Each row of the table is one of 15 films that contain hafnium, and the columns give the density of states near the Fermi level and work function. These values were obtained by calculation with PW91 in VASP 6.6.1. The structures used here were relaxed beforehand with PBEsol, another method.

```json
[
  {"crystal": "HfTiC2(110)", "crystal structure": "P4/mmm", "film": "8.9 Å", "DOS within 0.2 eV of the Fermi level (states/eV per atom)": 0.17, "work function (eV)": 4.1},
  {"crystal": "Hf2TiC3(001)", "crystal structure": "Immm", "film": "19.1 Å", "DOS within 0.2 eV of the Fermi level (states/eV per atom)": 0.25, "work function (eV)": 3.4},
  {"crystal": "ZrHfC2(10-10)", "crystal structure": "R-3m", "film": "5.7 Å", "DOS within 0.2 eV of the Fermi level (states/eV per atom)": 0.65, "work function (eV)": 4.0},
  {"crystal": "HfWTe8(100)", "crystal structure": "P422", "film": "6.5 Å", "DOS within 0.2 eV of the Fermi level (states/eV per atom)": 0.74, "work function (eV)": 4.7},
  {"crystal": "HfCoNiSi2(100)", "crystal structure": "I-4m2", "film": "7.4 Å", "DOS within 0.2 eV of the Fermi level (states/eV per atom)": 0.75, "work function (eV)": 4.5},
  {"crystal": "HfNi2Si2(100)", "crystal structure": "I4/mmm", "film": "5.6 Å", "DOS within 0.2 eV of the Fermi level (states/eV per atom)": 0.75, "work function (eV)": 4.6},
  {"crystal": "HfTaC2(001)", "crystal structure": "–", "film": "9 Å, Hf at the surface", "DOS within 0.2 eV of the Fermi level (states/eV per atom)": 0.26, "work function (eV)": 3.3},
  {"crystal": "Zr3Hf(0001)", "crystal structure": "P6_3/mmc", "film": "10.2 Å", "DOS within 0.2 eV of the Fermi level (states/eV per atom)": 1.46, "work function (eV)": 4.3},
  {"crystal": "HfTiSi2(100)", "crystal structure": "Pmn2_1", "film": "5.5 Å", "DOS within 0.2 eV of the Fermi level (states/eV per atom)": 0.53, "work function (eV)": 4.0},
  {"crystal": "HfSi(001)", "crystal structure": "Pnma", "film": "15.6 Å", "DOS within 0.2 eV of the Fermi level (states/eV per atom)": 0.55, "work function (eV)": 4.1},
  {"crystal": "HfPtGe2(100)", "crystal structure": "Pmn2_1", "film": "7.6 Å", "DOS within 0.2 eV of the Fermi level (states/eV per atom)": 0.55, "work function (eV)": 4.4},
  {"crystal": "HfTi2CN2(110)", "crystal structure": "I4/mmm", "film": "8.8 Å", "DOS within 0.2 eV of the Fermi level (states/eV per atom)": 0.31, "work function (eV)": 3.0},
  {"crystal": "ZrHfN2(110)", "crystal structure": "P4/mmm", "film": "4.5 Å", "DOS within 0.2 eV of the Fermi level (states/eV per atom)": 0.50, "work function (eV)": 2.8},
  {"crystal": "HfTa3Nb2(010)", "crystal structure": "–", "film": "14 Å, Hf at the surface", "DOS within 0.2 eV of the Fermi level (states/eV per atom)": 1.42, "work function (eV)": 4.6},
  {"crystal": "HfTiN2(010)", "crystal structure": "Pmmn", "film": "8.8 Å", "DOS within 0.2 eV of the Fermi level (states/eV per atom)": 0.44, "work function (eV)": 2.4}
]
```

As a rough rule, crystals with a larger work function also tend to have a higher density of states near the Fermi level. HfTiC2(110) and ZrHfN2(110) run against this tendency. HfTiC2(110) has the larger work function of the two (4.1 eV and 2.8 eV), while its density of states near the Fermi level is lower (0.17 states/eV per atom and 0.50 states/eV per atom). Of all the crystals listed, Zr3Hf(0001) has the highest density of states near the Fermi level and HfTiC2(110) the lowest density of states near the Fermi level, with 1.46 states/eV per atom and 0.17 states/eV per atom.